# Point defects in crystals that contain silicon: change in volume per atom and density of states near the Fermi level

We calculated the change in volume per atom and density of states near the Fermi level of 8 point defects in crystals that contain silicon with PBEsol, using VASP. The results are given in the table.

| crystal | crystal structure | defect | change in volume (%) | DOS within 0.4 eV of the Fermi level (states/eV per atom) |
|---|---|---|---|---|
| Si3GeC2 | I-4m2 | 10% N | -1.45 | 0.236 |
| Pd2Pt2Si3Ge | Pm | 16.7% Ga | 0.47 | 0.240 |
| WSi2 | I4/mmm | Nb-doped, +2% biaxial strain in the (001) plane, cell of 27 atoms | 0.52 | 0.176 |
| TiSi2 | Cmcm | 12.5% Ge | 1.56 | 0.289 |
| V5SiB2 | I4/mcm | 25% Cl | 2.85 | 0.516 |
| Ni2Si | Pnma | Ag-doped, cell of 24 atoms | 2.96 | 0.413 |
| YNi2Si2 | I4/mmm | Sb-doped, cell of 25 atoms | 3.01 | 0.552 |
| ZrTi2TaSi8 | Pmm2 | 6.25% Sb | 3.22 | 0.403 |

ZrTi2TaSi8 with 6.25% Sb has the largest change in volume per atom, at 3.22 %, and Si3GeC2 with 10% N the smallest, at -1.45 %. In general, a larger change in volume per atom goes with a higher density of states near the Fermi level, with some exceptions. ZrTi2TaSi8 with 6.25% Sb and V5SiB2 with 25% Cl go against this tendency. The change in volume per atom of ZrTi2TaSi8 with 6.25% Sb is larger (3.22 % against 2.85 %), yet its density of states near the Fermi level is lower (0.403 states/eV per atom against 0.516 states/eV per atom).